The following formation energy, mean nearest-neighbour distance and band gap of 7 crystals that contain hafnium were calculated with GPAW 26.7.0 at the SCAN level.

```
crystal                formation energy (eV/atom)  mean nearest-neighbour distance (Å)  band gap (eV)
HfNiSn (half-Heusler)                      −0.770                               2.6126           0.50
HfNiGe (half-Heusler)                      −0.880                               2.5033           0.75
HfNiSi (half-Heusler)                      −0.875                               2.4802           0.91
HfMoN2 (P-6m2)                             −1.020                               2.1946           0.00
HfP (P6_3/mmc)                             −1.401                               2.5777           0.00
HfSiC2 (P-4m2)                             −0.081                               1.9937           0.00
ZrHf (CsCl type)                            0.141                               3.0557           0.00
```

The table gives no sign of a systematic relation between mean nearest-neighbour distance and formation energy.